The table lists density of states near the Fermi level and substitution energy for 20 point defects in crystals that contain nitrogen, calculated with PBEsol in GPAW 26.7.0.

| crystal | crystal structure | defect | DOS within 0.4 eV of the Fermi level (states/eV per atom) | substitution energy (eV) |
|---|---|---|---|---|
| Nb4WCN4 | P3m1 | S-doped, cell of 40 atoms | 0.26 | 2.37 |
| WN | WC type | C-doped, cell of 36 atoms | 0.48 | −0.36 |
| YSc2N3 | P-3m1 | Se-doped, cell of 24 atoms | 0.09 | 2.07 |
| TaWCN | Pmm2 | B-doped, cell of 32 atoms | 0.17 | 0.82 |
| TiMoN2 | P-6m2 | S-doped, cell of 36 atoms | 0.55 | 2.92 |
| In3AsPN | P3m1 | C-doped, cell of 24 atoms | 0.14 | 2.44 |
| Nb2MoN3 | P-6m2 | Ta-doped, cell of 24 atoms | 0.31 | 0.11 |
| CaN2 | I4/mmm | Ta-doped, cell of 24 atoms | 0.44 | 0.49 |
| TiN | rock salt | V-doped, cell of 32 atoms | 0.42 | 1.53 |
| ZrHfTiN3 | Imm2 | C-doped, cell of 30 atoms | 0.37 | 1.70 |
| Ti2CN | R-3m | B-doped, cell of 28 atoms | 0.30 | 0.95 |
| HfMoN2 | P-6m2 | B-doped, cell of 36 atoms | 0.26 | 1.39 |
| TaN | P-62m | Nb-doped, cell of 36 atoms | 0.11 | −0.07 |
| Zr2CN | R-3m | B-doped, cell of 28 atoms | 0.25 | 1.01 |
| Re2N | P6_3/mmc | F-doped, cell of 24 atoms | 0.39 | 1.43 |
| Zr3HfCN3 | P3m1 | F-doped, cell of 32 atoms | 0.27 | −2.70 |
| Hf2Ti6CN7 | I4/mmm | Pb-doped, cell of 32 atoms | 0.39 | 8.46 |
| ZrHfN2 | P-3m1 | Bi-doped, cell of 32 atoms | 0.26 | 6.94 |
| TaNbCN | Amm2 | W-doped, cell of 24 atoms | 0.37 | 1.94 |
| CrMoCN | P-6m2 | O-doped, cell of 32 atoms | 0.46 | −2.16 |

The highest substitution energy belongs to Pb-doped Hf2Ti6CN7 (8.46 eV), the lowest to F-doped Zr3HfCN3 (−2.70 eV). Here density of states near the Fermi level says little about substitution energy.

The energies given are for neutral defects and for atoms exchanged with the pure elements.